Results for crystals of space group Pnma that contain oxygen: volume per atom and density

We calculated volume per atom and density for 8 crystals of space group Pnma that contain oxygen with MACE-MPA-0 in MACE, and the results are collected in the table below.

| crystal | volume per atom (Å³) | density (g/cm³) |
|---|---|---|
| LaInO3 | 14.4 | 6.957 |
| Sr2WO5 | 14.4 | 6.327 |
| TeO3 | 12.3 | 5.913 |
| MgSiO3 | 8.4 | 3.949 |
| MgGeO3 | 9.5 | 5.055 |
| ZnSO4 | 12.1 | 3.686 |
| V2O3 | 10.0 | 4.974 |
| MgSnO3 | 11.4 | 5.584 |

For MgSiO3 8.4 Å³, MgGeO3 9.5 Å³, MgSnO3 11.4 Å³, with one element stepping down the periodic table, the volume per atom goes up at every step. In most cases a larger volume per atom goes along with a higher density. ZnSO4 goes against this: its volume per atom is larger than that of MgGeO3 (12.1 Å³ against 9.5 Å³), yet its density is lower (3.686 g/cm³ against 5.055 g/cm³). To get density in g/cm³, take the mean atomic mass in u, divide by the volume per atom in Å³, and multiply by 1.6605. The volume per atom hardly differs between TeO3 (12.3 Å³) and ZnSO4 (12.1 Å³), while the density clearly does (5.913 g/cm³ and 3.686 g/cm³).